This section turns to 6 crystals of space group P-4m2, whose density, band gap and volume per atom were computed with PBE as implemented in the unnamed plane-wave code and are listed in the table that follows.

```
crystal   density (g/cm³)  band gap (eV)  volume per atom (Å³)
Ga5InAs6              5.1            0.0                  24.7
Zn4SO3                5.1            0.1                  14.0
Cd4SeS3               4.8            0.8                  26.9
CdPb3Te2              8.4            0.0                  32.7
SiGe3                 4.5            0.2                  22.9
ZnCd5O6               6.2            0.0                  16.0
```

As a rough tendency, rather than a strict rule, the density is lower for those crystals whose band gap is larger. Cd4SeS3 runs against this tendency: its band gap of 0.8 eV is larger than that of SiGe3 (0.2 eV), yet its density, 4.8 g/cm³, is higher than the 4.5 g/cm³ found for SiGe3.